The table below lists density of states near the Fermi level, maximum shift of a host atom and outward shift of the neighbours for 18 point defects in crystals that contain molybdenum, calculated with r2SCAN+rVV10 in the unnamed plane-wave code.

```
crystal	crystal structure	defect	DOS within 0.4 eV of the Fermi level (states/eV per atom)	max. shift of a host atom (Å)	mean outward shift of neighbours (Å)
TaMoSe4	Cm	Se vacancy (site 2 of 4), cell of 35 atoms	0.407	0.46	0.201
ZrMoTe4	P2_1/m	Te vacancy (site 4 of 4), cell of 23 atoms	0.407	0.21	0.149
NbW2MoS8	P-6m2	S-on-W antisite, cell of 36 atoms	0.276	0.18	0.095
MoSnSe2S2	P3m1	Se-on-Sn antisite (next to 6 Se), cell of 36 atoms	0.174	0.35	0.091
ZrMoSe4	P-6m2	Zr-on-Mo antisite, cell of 24 atoms	0.388	0.09	0.088
W2Mo2Te7Se	Pm	W vacancy (next to 2 Se, 4 Te and 2 W), cell of 23 atoms	0.426	0.60	0.052
TiMo8	I4/mmm	Ti-on-Mo antisite (next to 6 Mo and 2 Ti), cell of 27 atoms	0.578	0.03	0.020
NbMoN2	P-6m2	Mo-on-Nb antisite, cell of 36 atoms	0.438	0.01	-0.007
NbMoS4	P-6m2	S vacancy (next to 3 Mo), cell of 23 atoms	0.426	0.07	-0.013
TiMoSe2S2	P3m1	Mo-on-Ti antisite, cell of 24 atoms	0.321	0.04	-0.013
TiCo6Mo	P-6m2	Co vacancy (site 1 of 2), cell of 23 atoms	0.992	0.10	-0.015
TaMo3S8	Pmm2	S vacancy (site 1 of 4), cell of 23 atoms	0.288	0.05	-0.016
ReMo3TeS7	P3m1	Re-on-Mo antisite (site 1 of 3), cell of 36 atoms	0.360	0.02	-0.023
Al5Mo	R-3c	Mo-on-Al antisite (next to 10 Al and 2 Mo), cell of 48 atoms	0.276	0.12	-0.023
MoP	WC type	Mo vacancy, cell of 35 atoms	0.378	0.05	-0.037
WMoC	P2_12_12	W vacancy, cell of 23 atoms	0.474	0.13	-0.064
ReMo3Te8	Pmm2	Te vacancy (site 4 of 4), cell of 23 atoms	0.348	0.12	-0.076
TaWMo2S8	Pmm2	W-on-S antisite (next to 1 Mo and 2 W), cell of 24 atoms	0.212	0.34	-0.223
```

The highest density of states near the Fermi level in the table is that of the Co vacancy in TiCo6Mo, at 0.992 states/eV per atom, and the lowest is that of the Se-on-Sn antisite in MoSnSe2S2, at 0.174 states/eV per atom. A plot of the density of states near the Fermi level against the maximum shift of a host atom for these crystals would show no clear trend. The mean density of states near the Fermi level is 0.630 states/eV per atom among the 3 crystals that contain titanium and 0.352 states/eV per atom among the remainder.